Table of mean nearest-neighbour distance, lattice parameter b and density for crystals of space group Pm that contain carbon

Below you find the mean nearest-neighbour distance, lattice parameter b and density of 15 crystals of space group Pm that contain carbon. None of these values were measured. They were calculated with LDA in CP2K 2026.2. The mean atomic mass is not a calculated result. It follows directly from the chemical formula.

| crystal | mean atomic mass (u) | mean nearest-neighbour distance (Å) | b (Å) | density (g/cm³) |
|---|---|---|---|---|
| Si3Ge8Sn6C3 | 70.7 | 2.263 | 3.8846 | 5.62 |
| SiGe8Sn6C5 | 69.1 | 2.182 | 3.7060 | 6.02 |
| Si6SnC | 37.4 | 2.141 | 3.7124 | 3.40 |
| Si3Ge2SnC2 | 46.5 | 2.060 | 3.0999 | 5.13 |
| Si2GeSnPbC3 | 61.3 | 2.008 | 3.4829 | 6.70 |
| ScNi6Te2C2 | 61.5 | 2.007 | 3.5681 | 7.42 |
| Si3SnPbC3 | 55.8 | 1.984 | 3.1853 | 6.26 |
| ScNi6C2S2 | 44.1 | 1.958 | 3.4899 | 6.02 |
| Si6GeSn2PbC6 | 47.4 | 1.957 | 3.1819 | 5.51 |
| Si3C | 24.1 | 1.939 | 3.3181 | 2.78 |
| Si5Ge3C4 | 33.9 | 1.907 | 2.9331 | 4.31 |
| ZnHgSi2B4C2 | 38.9 | 1.848 | 2.8687 | 5.14 |
| Si2GeSn2CN8 | 35.0 | 1.699 | 3.0178 | 5.09 |
| Si3Ge2CN8 | 25.3 | 1.656 | 2.8806 | 4.18 |
| Si3C3N8 | 16.6 | 1.537 | 2.6793 | 3.41 |

The lattice parameter b is largest for Si3Ge8Sn6C3. Its value is 3.8846 Å. The lattice parameter b is smallest for Si3C3N8. Its value is 2.6793 Å. Now compare the mean nearest-neighbour distance with the lattice parameter b. Crystals with a larger mean nearest-neighbour distance mostly have a larger lattice parameter b as well. This is a tendency, not a strict rule. Here is one exception. The mean nearest-neighbour distance of Si3Ge2SnC2 is 2.060 Å, and that of ScNi6C2S2 is 1.958 Å. So Si3Ge2SnC2 has the larger mean nearest-neighbour distance. But the lattice parameter b of Si3Ge2SnC2 is smaller: 3.0999 Å, compared with 3.4899 Å for ScNi6C2S2. The table contains 3 crystals that contain nitrogen. For these, the mean lattice parameter b comes to 2.8592 Å. For all others it comes to 3.3692 Å.